This table covers 18 crystals that contain vanadium. Their maximum atomic spin moments were calculated with optB88-vdW using VASP 6.6.1. Structural relaxation preceded these calculations and was done with PBEsol. Mean atomic masses in the table come directly from the formulas, not from the calculations.

\begin{tabular}{lrr}
\hline
crystal & max. spin moment of an atom (μB) & mean atomic mass (u) \\
\hline
V2CoNiSi2 (P-4m2) & 0.29 & 45.9 \\
SrVSb2 (I4/mmm) & 0.45 & 95.5 \\
VCo2 (Immm) & 0.66 & 56.3 \\
VWO5 (Amm2) & 0.72 & 45.0 \\
Ce2NbVO8 (I-4) & 0.73 & 46.0 \\
VW2MoO10 (Cm) & 0.81 & 48.2 \\
VCo3N (P4/mmm) & 0.94 & 48.3 \\
TiVO4 (P2\_12\_12\_1) & 0.96 & 27.1 \\
LiVS2 (C2/m) & 1.12 & 30.5 \\
NbVO4 (Cmmm) & 1.48 & 34.6 \\
VAu2 (Immm) & 1.54 & 148.3 \\
NbVO4 (P2\_1/c) & 1.62 & 34.6 \\
VSbO4 (I-4m2) & 1.63 & 39.4 \\
NbVO4 (I-4m2) & 1.65 & 34.6 \\
Cs4V2S5 (Cm) & 1.70 & 72.2 \\
Ta2NbVO8 (Imm2) & 1.99 & 52.8 \\
Li4VH4 (I4/m) & 2.35 & 9.2 \\
SrVBi2 (I4/mmm) & 2.55 & 139.1 \\
\hline
\end{tabular}

- Sorting the table by maximum atomic spin moment does not bring the mean atomic masses into any clear order.
- In this set the maximum atomic spin moment is largest for SrVBi2 (2.55 μB) and smallest for V2CoNiSi2 (0.29 μB).
- Split by whether they contain cobalt, the crystals give mean maximum atomic spin moments of 0.63 μB for the 3 that do and 1.42 μB for the others.

Such calculations leave open whether every crystal here can be made. Several are known only on paper.